The table lists the change in volume per atom and distance to the site's neighbours of 9 point defects in crystals that contain caesium. All values were calculated with PET-OMAD-S in UPET 0.3.1.

| crystal | crystal structure | defect | change in volume (%) | mean distance to neighbours (Å) |
|---|---|---|---|---|
| CsRb3 | Fm-3m | Sr-doped, cell of 32 atoms | −3.165 | 4.6717 |
| CsGeBr3 | R3m | Ga-doped, cell of 35 atoms | −1.982 | 2.7767 |
| CsBi2 | cubic Laves | Sb-doped, cell of 24 atoms | −0.711 | 3.3650 |
| CsH | rock salt | Rb-doped, cell of 54 atoms | −0.661 | 3.0374 |
| CsSi | I4_1/acd | Rb-doped, cell of 32 atoms | −0.511 | 3.7766 |
| Cs2YAgCl6 | Fm-3m | Cu-doped, cell of 40 atoms | −0.084 | 2.9003 |
| CsRbSb2O6 | Fm-3m | 12.5% Sn | −0.010 | 2.1065 |
| CsMo3Se3 | P6_3/m | P-doped, cell of 28 atoms | −0.005 | 2.5022 |
| CsCu4S3 | P4/mmm | 16.7% Cl | 4.215 | 2.6927 |

- In most cases, a larger distance to the site's neighbours goes with a smaller change in volume per atom.
- An exception is Rb-doped CsSi. Its distance to the site's neighbours of 3.7766 Å is larger than the 2.7767 Å of Ga-doped CsGeBr3. Its change in volume per atom of −0.511 % is larger than the −1.982 % of Ga-doped CsGeBr3.
- The largest distance to the site's neighbours in the table belongs to Sr-doped CsRb3 (4.6717 Å). The smallest distance to the site's neighbours belongs to CsRbSb2O6 with 12.5% Sn (2.1065 Å).